Computed elastic constant C13, bulk modulus and elastic constant C33 of crystals of space group I4/mmm

Using GPAW with PBEsol, I obtained elastic constant C13, bulk modulus and elastic constant C33 for 16 crystals of space group I4/mmm. These are listed in the table.

| crystal | C13 (GPa) | bulk modulus (GPa) | C33 (GPa) |
|---|---|---|---|
| WSi2 | 102.12 | 233 | 560 |
| Y2AlN3 | 96.32 | 165 | 320 |
| TaAs2 | 90.94 | 160 | 295 |
| V2Al | 102.06 | 159 | 247 |
| Ba2TiO4 | 69.34 | 116 | 185 |
| Ge3Te2Se | 0.97 | 60 | 179 |
| BaPd2P2 | 78.91 | 108 | 165 |
| ZrH2 | 115.88 | 143 | 158 |
| Pb3SeS2 | 13.99 | 57 | 145 |
| MgPb2SeS2 | 21.66 | 57 | 122 |
| Li2PdH4 | 10.83 | 35 | 71 |
| Ba4Sb2O | 21.13 | 38 | 64 |
| Ba4Bi2O | 20.12 | 36 | 59 |
| Rb2PtH4 | 11.73 | 16 | 32 |
| K5Sr2Bi3 | 9.20 | 15 | 23 |
| Na | 7.31 | 8 | 9 |

The highest bulk modulus in the table belongs to WSi2 (233 GPa), the lowest to Na (8 GPa). In most cases I see a higher elastic constant C33 go along with a higher bulk modulus. An exception is ZrH2: its bulk modulus (143 GPa) is higher than that of Ge3Te2Se (60 GPa), yet its elastic constant C33 (158 GPa) is lower than that of Ge3Te2Se (179 GPa).